Calculated maximum zone-centre phonon frequency without LO shift, entropy at 298 K, formation energy and effective electron mass of crystals of two elements

What follows is a table of 10 crystals of two elements together with their maximum zone-centre phonon frequency without LO shift, entropy at 298 K, formation energy and effective electron mass, each value calculated with r2SCAN in VASP.

| crystal | structure | max. phonon at Γ, no LO shift (cm⁻¹) | entropy at 298 K (J/(K·mol of atoms)) | formation energy (eV/atom) | electron mass (mₑ) |
|---|---|---|---|---|---|
| GaAs | zinc blende | 264.67 | 32.13 | -0.46 | 0.050 |
| MgTe | zinc blende | 238.38 | 37.62 | -1.06 | 0.193 |
| Mg2Ge | antifluorite | 264.43 | 28.68 | -0.35 | 0.242 |
| SiGe | zinc blende | 413.22 | 24.56 | 0.02 | 0.265 |
| AlAs | wurtzite | 366.74 | 26.66 | -0.63 | 0.309 |
| SiGe | P-6m2 | 471.19 | 24.76 | 0.03 | 0.318 |
| Al2O3 | R-3c | 762.01 | 9.77 | -3.37 | 0.394 |
| ZrO2 | P4_2/nmc | 648.17 | 18.20 | -3.78 | 0.831 |
| La2O3 | P-3m1 | 442.48 | 26.10 | -3.76 | 1.309 |
| ZrO2 | P2_1/c | 749.16 | 16.54 | -3.80 | 1.538 |

The two properties tend to move in opposite directions: where the entropy at 298 K is higher, the maximum zone-centre phonon frequency without LO shift is usually lower. The comparison between GaAs and Mg2Ge departs from this pattern, since GaAs has the higher entropy at 298 K, 32.13 J/(K·mol of atoms) against 28.68 J/(K·mol of atoms), while its maximum zone-centre phonon frequency without LO shift is higher, 264.67 cm⁻¹ against 264.43 cm⁻¹. Among all entries, MgTe shows the highest entropy at 298 K and Al2O3 the lowest entropy at 298 K, with values of 37.62 J/(K·mol of atoms) and 9.77 J/(K·mol of atoms) respectively.